**Crystals that contain scandium: minimum optical phonon frequency, effective electron mass, maximum zone-centre phonon frequency without LO shift and mean nearest-neighbour distance**

This table gives 13 crystals that contain scandium with their minimum optical phonon frequency, effective electron mass, maximum zone-centre phonon frequency without LO shift and mean nearest-neighbour distance, calculated in Quantum ESPRESSO with PBEsol.

```
crystal            min. optical phonon at Γ (cm⁻¹)  electron mass (mₑ)  max. phonon at Γ, no LO shift (cm⁻¹)  mean nearest-neighbour distance (Å)
Y2ScGaN4 (C2/m)                              -37.5               0.272                                   597                               2.2206
ScGaAsP (R3m)                                 44.1               0.536                                   333                               2.4355
ScAl2BiO6 (P-3m1)                             75.8               0.431                                   799                               1.9353
RbScSe2 (R-3m)                                76.8               0.605                                   271                               2.8751
YSc2Al2N5 (R-3m)                              96.3               0.298                                   703                               2.1711
Sc2AlInN4 (P-4m2)                            103.1               0.310                                   670                               2.0368
Sc2ZnO4 (spinel)                             110.2               0.433                                   623                               2.0394
ScSbO4 (Cmmm)                                114.4               0.333                                   746                               2.0051
ScInO3 (P3m1)                                134.0               0.345                                   558                               2.1113
Sc2AlInN4 (P2/m)                             147.9               0.491                                   679                               2.1762
ScAl2GaN4 (P4mm)                             149.6               0.216                                   741                               2.0139
ScGaO3 (R32)                                 171.9               0.441                                   648                               1.9899
ScBN2 (P-4m2)                                211.8               0.664                                   785                               1.7675
```

The largest effective electron mass belongs to ScBN2 (0.664 mₑ), the smallest effective electron mass to ScAl2GaN4 (0.216 mₑ). No clear relation between maximum zone-centre phonon frequency without LO shift and effective electron mass shows in this table. Sc2AlInN4 (P-4m2) and Sc2AlInN4 (P2/m) differ little in maximum zone-centre phonon frequency without LO shift, 670 cm⁻¹ against 679 cm⁻¹, yet clearly in effective electron mass, 0.310 mₑ against 0.491 mₑ. Where the table lists a negative frequency, the mode is imaginary, and the structure is not stable in this form.